The following table reports calculated values of the effective electron mass, density and effective hole mass for 8 crystals that contain tellurium, obtained at the revPBE+D3(BJ) level in SIESTA.

| crystal | structure | electron mass (mₑ) | density (g/cm³) | hole mass (mₑ) |
|---|---|---|---|---|
| Cd5HgTe3S3 | Pm | 0.070 | 5.9 | 0.165 |
| ZnCd2Te2Se | P3m1 | 0.085 | 5.8 | 0.220 |
| Cd5HgTe2SeS3 | Pm | 0.072 | 5.8 | 0.174 |
| Cd5HgTeSe2S3 | Pm | 0.074 | 5.7 | 0.198 |
| MgCd2Te2Se | P3m1 | 0.106 | 5.2 | 0.267 |
| Ga8Te2Se3S3 | P3m1 | 0.113 | 4.9 | 0.291 |
| SrMgTeSe | R3m | 0.190 | 4.8 | 0.432 |
| Al8Te2Se3S3 | P3m1 | 0.645 | 3.5 | 0.311 |

Al8Te2Se3S3 has the lowest density in the table, 3.5 g/cm³, whereas that of Cd5HgTe3S3, 5.9 g/cm³, is the highest. The data suggest that the effective electron mass is generally smaller in crystals whose density is higher. One departure from the trend concerns ZnCd2Te2Se and Cd5HgTeSe2S3. Although the density of ZnCd2Te2Se is higher, at 5.8 g/cm³ compared with 5.7 g/cm³, its effective electron mass is larger, 0.085 mₑ against 0.074 mₑ. Averaged over the 5 crystals that contain cadmium, the density is 5.7 g/cm³, while the other crystals average 4.4 g/cm³.